# Densities of crystals that contain mercury

Calculated with PBEsol in GPAW 26.7.0, the densities of 19 crystals that contain mercury are summarized in the following table. Only the mean atomic mass is derived from the formula, not from the calculations.

```
crystal       structure  mean atomic mass (u)  density (g/cm³)
TaHg2              Cmmm                 194.0            16.63
LuHg          CsCl type                 187.8            13.40
Sr2CdHg4Sn         R-3m                 151.1             9.83
Hg6As3P            R-3m                 145.9             9.39
MgAgHgSn          F-43m                 112.9             8.88
HgSiBi2            P3m1                 161.7             7.94
MgHg5Te3Se3        P3m1                 137.2             7.26
CdHg2Se3         Cmc2_1                 125.1             7.23
HgCdSe2            P3m1                 117.7             6.85
NaAgHgTe2         P-4m2                 117.3             6.62
Cd3HgTe4          P-4m2                 131.0             6.40
Cd3HgTe2Se2          Pm                 118.9             6.35
MgZnHg2Se4         Pmm2                 100.8             6.31
Cs4Ni3HgF12        R-3m                  56.8             5.63
CsHgBr3          P6_3mc                 114.6             5.51
Zn3HgS4              Pm                  65.6             5.28
MgHgPBr             R3m                  83.9             4.94
Zn2CdHgP2Cl2       Pmm2                  72.1             4.94
K2HgBiF6          Fm-3m                  60.2             4.75
```

The density ranges from 4.75 g/cm³ for K2HgBiF6 to 16.63 g/cm³ for TaHg2. Crystals with a higher density tend to have a higher mean atomic mass as well.

One departure from this trend involves MgAgHgSn and Cd3HgTe4: although the density of MgAgHgSn is higher (8.88 g/cm³ versus 6.40 g/cm³), its mean atomic mass, 112.9 u, is lower than that of Cd3HgTe4, 131.0 u. Cd3HgTe4 is less dense than MgAgHgSn even though its atoms are heavier on average. The reason is the volume per atom, 34.0 Å³ for Cd3HgTe4 against 21.1 Å³ for MgAgHgSn, which enters the density as the divisor of the mean atomic mass.